**Data brief on crystals that contain iron: maximum atomic spin moment, density of states near the Fermi level and degree of spin polarisation near the Fermi level**

For 15 crystals that contain iron, I give the maximum atomic spin moment, density of states near the Fermi level and degree of spin polarisation near the Fermi level below. These are calculated values, obtained with WC as implemented in SIESTA 5.4.2. Before these calculations, all structures were relaxed with PBEsol.

| crystal | max. spin moment of an atom (μB) | DOS within 0.2 eV of the Fermi level (states/eV per atom) | degree of spin polarisation (%) |
|---|---|---|---|
| Fe2CoNi5 (Pmmm) | 2.75 | 0.629 | 54.51 |
| Fe7Pt (Cmmm) | 2.67 | 0.886 | 6.54 |
| ScFe2RuO6 (R3) | 3.57 | 0.381 | 78.01 |
| Fe2RuBiO6 (R3) | 3.61 | 0.520 | 87.34 |
| Fe2Co3Ni3 (Pmmm) | 2.73 | 0.805 | 58.27 |
| FeHgPb2O4 (P4/mmm) | 2.60 | 0.275 | 70.11 |
| Fe2CoPdB2 (Cm) | 2.33 | 0.793 | 46.73 |
| SrZrFe2O6 (P4/mmm) | 2.09 | 0.479 | 59.40 |
| FeBi2 (I4/mcm) | 2.57 | 0.921 | 62.62 |
| FeNi2 (CdI2 type) | 2.48 | 0.845 | 58.25 |
| Fe3Co2Ni (P4/mmm) | 2.74 | 0.999 | 71.59 |
| Fe2CoPd2 (I4mm) | 2.89 | 0.652 | 56.26 |
| Fe3Si (Pm-3n) | 2.18 | 0.746 | 8.99 |
| Fe2CoPt2 (I4mm) | 2.81 | 0.745 | 33.13 |
| Sr2TiFeO6 (P4/mmm) | 2.71 | 0.168 | 48.05 |

Sorting by density of states near the Fermi level does not bring the maximum atomic spin moment into any recognisable order. The crystals that contain oxygen, 5 in number, average 0.365 states/eV per atom in density of states near the Fermi level, while the rest average 0.802 states/eV per atom.